### Numerical results for films with (11-20) faces that contain antimony: mean nearest-neighbour distance, band gap and electron affinity

Calculations with PBE in VASP gave the mean nearest-neighbour distance, band gap and electron affinity of 13 films with (11-20) faces that contain antimony, which the table reports.

| crystal | crystal structure | film | mean nearest-neighbour distance (Å) | band gap (eV) | electron affinity (eV) |
|---|---|---|---|---|---|
| In2SbAs(11-20) | R3m | 6.8 Å | 2.72 | 0.4 | 4.357 |
| Al5Ga5Sb4As6(11-20) | – | 10 Å, Sb at the surface | 2.49 | 0.4 | 4.205 |
| AlSb(11-20) | wurtzite | 6.6 Å | 2.68 | 0.6 | 4.459 |
| K2Sn2SbAs(11-20) | P3m1 | 8.7 Å | 2.96 | 0.7 | 1.869 |
| Ga2InSb2As(11-20) | P3m1 | 8.8 Å | 2.62 | 0.7 | 3.953 |
| Ga2InSbAs2(11-20) | P3m1 | 8.5 Å | 2.56 | 0.8 | 3.973 |
| AgSbTeSe(11-20) | P3m1 | 8.5 Å | 2.71 | 0.9 | 4.205 |
| Al4Sb2AsP(11-20) | R3m | 8.4 Å | 2.50 | 0.9 | 4.171 |
| InBSbP(11-20) | P3m1 | 3.9 Å | 2.13 | 0.9 | 4.223 |
| Ga4BiSbP2(11-20) | – | 8 Å, Bi at the surface | 2.45 | 1.0 | 3.660 |
| Ga5SbAs4(11-20) | R3m | 4.1 Å | 2.46 | 1.3 | 3.785 |
| Al2SbP(11-20) | R3m | 4.1 Å | 2.40 | 1.9 | 3.663 |
| SrSb2O6(11-20) | P-31m | 5.4 Å | 1.99 | 2.2 | 4.316 |

As a tendency, the crystals with the larger mean nearest-neighbour distances have the smaller band gaps. The tendency does not hold for AgSbTeSe(11-20) compared with Al5Ga5Sb4As6(11-20). Although the mean nearest-neighbour distance of AgSbTeSe(11-20) is larger, at 2.71 Å against 2.49 Å, its band gap of 0.9 eV is larger than the 0.4 eV of Al5Ga5Sb4As6(11-20). The comparison of Ga5SbAs4(11-20) with InBSbP(11-20) gives a further exception. Although the mean nearest-neighbour distance of Ga5SbAs4(11-20) is larger (2.46 Å against 2.13 Å), its band gap is larger than that of InBSbP(11-20) (1.3 eV against 0.9 eV). In the table, the mean nearest-neighbour distance of K2Sn2SbAs(11-20) (2.96 Å) is the largest, and that of SrSb2O6(11-20) (1.99 Å) the smallest. The mean nearest-neighbour distance of Al5Ga5Sb4As6(11-20), 2.49 Å, is close to that of Ga5SbAs4(11-20), 2.46 Å. Their band gaps differ clearly: 0.4 eV against 1.3 eV.